Calculated substitution energy and maximum gap near the Fermi level of tin-doped crystals

This table brings together 12 tin-doped crystals and reports their substitution energy and maximum gap near the Fermi level, which we compute with r2SCAN in GPAW 26.7.0.

| crystal | crystal structure | defect | substitution energy (eV) | max. gap near the Fermi level (eV) |
|---|---|---|---|---|
| Al5InN6 | Cm | Sn-doped, cell of 36 atoms | 5.30 | 2.537 |
| B3AsP2 | Imm2 | Sn-doped, cell of 30 atoms | 2.61 | 1.047 |
| Al3As2P | I-4m2 | Sn-doped, cell of 30 atoms | 2.25 | 1.767 |
| Al2InP3 | P3m1 | Sn-doped, cell of 24 atoms | 2.23 | 1.071 |
| AlInAs2 | P-4m2 | Sn-doped, cell of 32 atoms | 1.93 | 0.861 |
| InF3 | R-3c | Sn-doped, cell of 32 atoms | 1.76 | 4.354 |
| InTlSe2 | I4/mcm | Sn-doped, cell of 32 atoms | 1.41 | 0.641 |
| AlGaSbAs | Pmm2 | Sn-doped, cell of 32 atoms | 1.21 | 0.203 |
| AgSbO3 | Fd-3m | Sn-doped, cell of 40 atoms | 1.05 | 0.989 |
| Si7Ge | P3m1 | Sn-doped, cell of 32 atoms | 0.67 | 0.515 |
| AlGeP | P3m1 | Sn-doped, cell of 24 atoms | 0.57 | 0.723 |
| Mg2Ge | antifluorite | Sn-doped, cell of 48 atoms | 0.40 | 0.372 |

The substitution energy and the maximum gap near the Fermi level mostly rise together in this table. One exception involves Sn-doped B3AsP2 and Sn-doped InF3. Although Sn-doped B3AsP2 has the higher substitution energy, with 2.61 eV against 1.76 eV, its maximum gap near the Fermi level of 1.047 eV is smaller than that of Sn-doped InF3, 4.354 eV. At the top of the range in maximum gap near the Fermi level stands Sn-doped InF3 with 4.354 eV. At the bottom stands Sn-doped AlGaSbAs with 0.203 eV. The 5 crystals that contain indium have a mean maximum gap near the Fermi level of 1.893 eV, the others one of 0.802 eV. The defect energies refer to neutral defects, with atoms exchanged with the pure elements.